This table contains calculated volume per atom, formation energy and density for 15 crystals that contain zirconium. Method: MACE-MPA-0. Code: MACE. Mean atomic mass: computed from the formula, independent of the calculations.

```
crystal     structure  volume per atom (Å³)  formation energy (eV/atom)  mean atomic mass (u)  density (g/cm³)
ZrSi2GeO8        P3m1                  21.5                     -2.6825                    29              2.2
ZrAlIn2BO6        R3m                  15.8                     -2.2663                    41              4.4
ZrTi2PbO6       I-42m                  11.9                     -2.6640                    49              6.8
ZrV2Si2        I4/mmm                  15.2                     -0.6109                    50              5.4
ZrHf2SiO8          Cm                  13.5                     -3.2963                    50              6.2
ZrS2           P2_1/c                  20.5                     -1.4330                    52              4.2
ZrHf2TiO8          P2                  13.8                     -3.5296                    52              6.2
Ba2ZrTiS6       Fm-3m                  24.0                     -1.6948                    61              4.2
Zr2HfS6         P-3m1                  18.4                     -1.3396                    61              5.5
ZrTiMoC        P6_3mc                  15.2                     -0.2886                    62              6.8
Zr4SeC2S        P-6m2                  16.1                     -1.2901                    62              6.5
Zr2Hf2TiN5       R-3m                  11.5                     -1.7698                    66              9.5
ZrCu               Cm                  17.8                     -0.1381                    77              7.2
ZrHfPb2O6        Imm2                  14.9                     -2.6595                    78              8.7
ZrHf2CN2           C2                  12.0                     -1.5881                    81             11.2
```

- Crystals with a higher density tend to have a higher mean atomic mass.
- The trend does not hold for ZrTi2PbO6 relative to Ba2ZrTiS6: density 6.8 g/cm³ against 4.2 g/cm³, mean atomic mass 49 u against 61 u. The crystal with the higher density thus has the lower mean atomic mass.
- The crystal Ba2ZrTiS6 has the heavier atoms, yet it is the less dense of the two. This follows from the larger volume per atom of Ba2ZrTiS6: 24.0 Å³, against 11.9 Å³ for ZrTi2PbO6.